**Calculated mean nearest-neighbour distance and band gap of sheets that contain selenium**

The table lists the mean nearest-neighbour distance and band gap of 20 sheets that contain selenium, calculated with r2SCAN in the unnamed code.

```
crystal,mean nearest-neighbour distance (Å),band gap (eV)
Ga2In2Te3Se,2.66,1.85
TaMoSe4,2.56,0.00
VWSe3S,2.43,0.00
Mo4TeSe7,2.55,1.46
Nb2InBiSe4S4,2.49,0.58
ScInSe3,2.66,0.57
TiSnSe3S,2.55,0.00
ZrHfSe6,2.54,0.88
Zr4Te3SeS4,2.66,0.00
HfTaSe4,2.62,0.00
Zr2TiSe6,2.61,0.51
Sn3SeS5,2.59,1.53
ScBiSb2Se6,2.73,1.13
Nb3TeSe2S3,2.54,0.00
Bi5SbTe3Se6,2.91,0.91
GeSnSe3S,2.54,0.60
Bi4Sb4Te4Se7S,2.85,1.16
Ga6Se5S,2.42,2.51
MgGeSe3,2.59,0.00
Mo4Te5Se3,2.61,1.25
```

We see no clear link between the mean nearest-neighbour distance and the band gap among these crystals. TaMoSe4 and Mo4TeSe7 have nearly the same mean nearest-neighbour distance (2.56 Å and 2.55 Å) but clearly different band gaps (0.00 eV and 1.46 eV).